The table below lists the density of states near the Fermi level and Fermi velocity of 6 crystals that contain silver, as calculated with AM05 in VASP 6.6.1. Relaxation of the crystal structures had been carried out beforehand with PBEsol. The mean atomic mass in the table is not a result of the calculations but follows directly from the chemical formula.

| crystal | structure | mean atomic mass (u) | DOS within 0.2 eV of the Fermi level (states/eV per atom) | mean Fermi velocity (×10⁵ m/s) |
|---|---|---|---|---|
| AgAuPt2 | P2/m | 173.75 | 0.491 | 6.23 |
| TaAg2W | Imm2 | 145.13 | 0.956 | 2.69 |
| AgAuRh2 | P2/m | 127.66 | 1.371 | 3.18 |
| AlAg | WC type | 67.43 | 0.239 | 9.85 |
| AgSn2 | I4/mmm | 115.10 | 0.389 | 9.91 |
| Ni2AgAu | P2/m | 105.56 | 1.109 | 2.69 |

Crystals with a higher Fermi velocity tend, on the whole, to have a lower density of states near the Fermi level. One departure from this pattern concerns AgAuRh2 and TaAg2W. The Fermi velocity of AgAuRh2 is higher (3.18 ×10⁵ m/s against 2.69 ×10⁵ m/s), while its density of states near the Fermi level is higher (1.371 states/eV per atom against 0.956 states/eV per atom). Of all entries, the density of states near the Fermi level is highest for AgAuRh2 and lowest for AlAg, the values being 1.371 states/eV per atom and 0.239 states/eV per atom respectively. The 3 crystals that contain gold have a mean density of states near the Fermi level of 0.990 states/eV per atom, against 0.528 states/eV per atom for the remaining entries.